# Table: formation energy and minimum optical phonon frequency of crystals that contain oxygen

This table holds formation energy and minimum optical phonon frequency of 9 crystals that contain oxygen, each computed with MACE-MPA-0 using MACE.

| crystal | structure | formation energy (eV/atom) | min. optical phonon at Γ (cm⁻¹) |
|---|---|---|---|
| Mg2TiO4 | P-3m1 | -2.9359 | 74.64 |
| BaCaYPO6 | F-43m | -2.8568 | -39.91 |
| KZr2AlO6 | Fm-3m | -2.3506 | -252.85 |
| Ta2Ge2O7 | Fd-3m | -2.2788 | -310.04 |
| SrCuSnO4 | I4mm | -1.6367 | -120.97 |
| LiOsSn2O6 | Fm-3m | -1.2710 | -205.06 |
| Zr2TiNbO8 | C222 | -3.1780 | -65.15 |
| ScZn4AlO7 | P6_3/mmc | -2.2678 | 26.15 |
| LiZnP2HO7 | P-1 | -2.1414 | 87.65 |

The formation energy spans -3.1780 eV/atom (Zr2TiNbO8) to -1.2710 eV/atom (LiOsSn2O6). The formation energy and the minimum optical phonon frequency show no clear relation in this table. The formation energy of Ta2Ge2O7 is -2.2788 eV/atom, that of ScZn4AlO7 is -2.2678 eV/atom, nearly the same. The minimum optical phonon frequency is -310.04 cm⁻¹ for Ta2Ge2O7 but 26.15 cm⁻¹ for ScZn4AlO7. Any frequency listed below zero is imaginary, which means this form of the structure is not stable.